**Numerical results for crystals that contain platinum: c-axis phonon-limited resistivity at 300 K and mean nearest-neighbour distance**

Calculations with r2SCAN in the unnamed code gave the c-axis phonon-limited resistivity at 300 K and mean nearest-neighbour distance of 6 crystals that contain platinum, which the table reports.

| crystal | c-axis phonon-limited resistivity at 300 K (μΩ cm) | mean nearest-neighbour distance (Å) |
|---|---|---|
| CuPt2 (I4/mmm) | 12 | 2.643 |
| NbPtIrRu (P4mm) | 43 | 2.674 |
| AgPt5 (P4/mmm) | 27 | 2.780 |
| Ag3Pt (P6_3/mmc) | 2 | 2.842 |
| Al3Pt2 (P-3m1) | 9 | 2.512 |
| NbPt3 (P6_3/mmc) | 53 | 2.759 |

Ordering the crystals by c-axis phonon-limited resistivity at 300 K gives no recognisable order in the mean nearest-neighbour distance. Of all entries, Ag3Pt has the largest mean nearest-neighbour distance (2.842 Å) and Al3Pt2 the smallest mean nearest-neighbour distance (2.512 Å).